Calculated values of minimum direct gap and effective electron mass for crystals of space group R-3m

I ran HSE06 calculations in VASP for 6 crystals of space group R-3m, and the table gives the minimum direct gap and effective electron mass that came out of them. The crystal structures used here had already been relaxed with r2SCAN. I did not calculate the mean atomic mass. It comes directly from the chemical formula.

| crystal | mean atomic mass (u) | minimum direct gap (eV) | electron mass (mₑ) |
|---|---|---|---|
| Ge8Te4SeS3 | 79 | 0.498 | 0.094 |
| Pb8Te4SeS3 | 146 | 1.016 | 0.151 |
| LaZnPO | 63 | 1.993 | 0.278 |
| Al2CO | 20 | 1.760 | 0.303 |
| SrMgTe2 | 92 | 2.783 | 0.321 |
| LaCdPO | 75 | 2.219 | 0.477 |

The effective electron mass ranges from 0.094 mₑ for Ge8Te4SeS3 to 0.477 mₑ for LaCdPO. A larger minimum direct gap usually goes with a larger effective electron mass here. The tendency does not hold for LaZnPO and Al2CO. The minimum direct gap of LaZnPO is 1.993 eV and that of Al2CO is 1.760 eV, but the effective electron mass of LaZnPO, 0.278 mₑ, is smaller than the 0.303 mₑ of Al2CO. If I take the 3 crystals that contain tellurium, their effective electron masses average 0.189 mₑ. For the rest of the table the average is 0.353 mₑ.